For 12 crystals that contain hafnium, the formation energy and mean nearest-neighbour distance were calculated with PBE+D3(BJ), using VASP. The values are collected below. These calculations say nothing about whether each crystal can be made, and some of them exist only on paper.

<table>
<tr><th>crystal</th><th>structure</th><th>formation energy (eV/atom)</th><th>mean nearest-neighbour distance (Å)</th></tr>
<tr><td>ZrHf2SnTe8</td><td>P2/m</td><td>−0.6250</td><td>2.886</td></tr>
<tr><td>HfTeSe</td><td>R3m</td><td>−0.9174</td><td>2.751</td></tr>
<tr><td>Hf3Te3Se2S</td><td>Cm</td><td>−1.1267</td><td>2.686</td></tr>
<tr><td>Hf4Te3Se5</td><td>Cm</td><td>−1.1318</td><td>2.715</td></tr>
<tr><td>ZrHfTeSe3</td><td>Pm</td><td>−1.2115</td><td>2.700</td></tr>
<tr><td>ZrHf4TeSe9</td><td>P3m1</td><td>−1.2846</td><td>2.683</td></tr>
<tr><td>Hf2TiSnS8</td><td>P2/m</td><td>−1.2932</td><td>2.488</td></tr>
<tr><td>Hf4Te3SeS4</td><td>Cm</td><td>−1.3032</td><td>2.620</td></tr>
<tr><td>HfSeS</td><td>P-6m2</td><td>−1.3120</td><td>2.620</td></tr>
<tr><td>Zr3HfSe6S2</td><td>Pm</td><td>−1.4220</td><td>2.612</td></tr>
<tr><td>HfTiSeS3</td><td>P3m1</td><td>−1.4626</td><td>2.495</td></tr>
<tr><td>HfS2</td><td>P6_3/mmc</td><td>−1.4800</td><td>2.555</td></tr>
</table>

As a tendency, the crystals with the higher formation energies are also those with the larger mean nearest-neighbour distances, with some exceptions. Compare Hf2TiSnS8 and Zr3HfSe6S2: the formation energy is −1.2932 eV/atom for Hf2TiSnS8 and −1.4220 eV/atom for Zr3HfSe6S2, while the mean nearest-neighbour distance is 2.488 Å and 2.612 Å. So here the higher formation energy goes with the smaller mean nearest-neighbour distance. No crystal here has a formation energy above that of ZrHf2SnTe8, which is −0.6250 eV/atom, and none has one below that of HfS2, which is −1.4800 eV/atom. Taking only the 7 crystals that contain sulfur, the mean formation energy comes to −1.3428 eV/atom, against −1.0341 eV/atom for the remaining ones.